Maximum gap near the Fermi level, outward shift of the neighbours and defect formation energy of point defects in crystals that contain molybdenum

This entry collects 11 point defects in crystals that contain molybdenum. For each one I list the maximum gap near the Fermi level, outward shift of the neighbours and defect formation energy, calculated in GPAW 26.7.0 at the PBEsol level.

| crystal | crystal structure | defect | max. gap near the Fermi level (eV) | mean outward shift of neighbours (Å) | defect formation energy (eV) |
|---|---|---|---|---|---|
| MoTe2 | – | Te-on-Mo antisite, sheet, cell of 36 atoms | 0.3 | 0.24 | 3.185 |
| Mo3Te2S4 | – | S vacancy (site 3 of 4), sheet, cell of 26 atoms | 0.6 | -0.01 | 3.220 |
| MoSeS | – | Mo-on-Se antisite, sheet, cell of 36 atoms | 0.6 | 0.02 | 5.115 |
| WMo2Se6 | – | Mo vacancy (site 1 of 2), sheet, cell of 26 atoms | 0.7 | -0.09 | 5.948 |
| Mo3Se2S4 | – | Mo vacancy (next to 3 S and 3 Se), sheet, cell of 26 atoms | 0.8 | -0.06 | 6.794 |
| WMoO6 | P4mm | O vacancy (next to 1 Mo and 1 W), cell of 31 atoms | 0.8 | -0.04 | 2.764 |
| Mo4Se7S | – | Mo vacancy (next to 6 Se), sheet, cell of 35 atoms | 0.8 | -0.10 | 6.283 |
| W2MoSe2S4 | – | Se-on-W antisite (next to 4 S and 2 Se), sheet, cell of 27 atoms | 0.9 | 0.10 | 5.870 |
| MoS2 | – | S vacancy, sheet, cell of 35 atoms | 1.0 | -0.01 | 3.070 |
| MoSe2 | – | Se vacancy, sheet, cell of 35 atoms | 1.1 | -0.03 | 2.761 |
| CdMoSiO6 | P312 | O vacancy, cell of 26 atoms | 1.9 | 0.28 | 3.786 |

I find no clear relation between the defect formation energy and the maximum gap near the Fermi level in this table. The maximum gap near the Fermi level of the O vacancy in CdMoSiO6, 1.9 eV, is the largest maximum gap near the Fermi level here, while that of the Te-on-Mo antisite in MoTe2, 0.3 eV, is the smallest maximum gap near the Fermi level.

The defects here are neutral. Their energies refer to exchanging atoms with the pure elements.